Comparing maximum shift of a host atom and gap between filled and empty levels across point defects in crystals that contain selenium

Below are 11 point defects in crystals that contain selenium. Their maximum shift of a host atom and gap between filled and empty levels come from calculations with PBE in VASP.

```
crystal	crystal structure	defect	max. shift of a host atom (Å)	gap between filled and empty levels (eV)
Mg2Cd3Hg3Se8	P222	Se interstitial, cell of 33 atoms	1.04	0.3
Mg3Cd3Te5Se	P3m1	Te vacancy (site 1 of 5), cell of 35 atoms	1.13	0.9
BiSbTe2Se	–	Sb-on-Bi antisite (next to 3 Se and 3 Te), sheet, cell of 20 atoms	0.11	0.8
ZnCdSeS	P3m1	Cd vacancy (site 1 of 3), cell of 35 atoms	0.34	0.0
ScBi2SbTe4Se2	–	Sb-on-Bi antisite (6-fold site), sheet, cell of 20 atoms	0.10	0.9
Zn4TeSeS2	Pm	Zn-on-Te antisite, cell of 32 atoms	0.71	0.7
Pb4TeSeS2	P2/m	Pb vacancy (next to 3 S, 1 Se and 2 Te), cell of 31 atoms	0.18	0.0
MgSe	rock salt	Se vacancy, cell of 53 atoms	0.07	0.6
InCuSe2	P3m1	H interstitial, cell of 37 atoms	0.32	0.0
Sn3TeSe2	Immm	Se-on-Te antisite, cell of 30 atoms	0.12	0.1
Sb4Te3Se3	Pm	Se-on-Te antisite (site 3 of 3), cell of 30 atoms	0.09	0.2
```

Of all the crystals, the Te vacancy in Mg3Cd3Te5Se has the largest maximum shift of a host atom (1.13 Å). The Se vacancy in MgSe has the smallest maximum shift of a host atom (0.07 Å). The gap between filled and empty levels does not tell us much about the maximum shift of a host atom in this table. There is no clear pattern. The 3 crystals that contain cadmium have a mean maximum shift of a host atom of 0.84 Å. For the rest, the mean is 0.21 Å.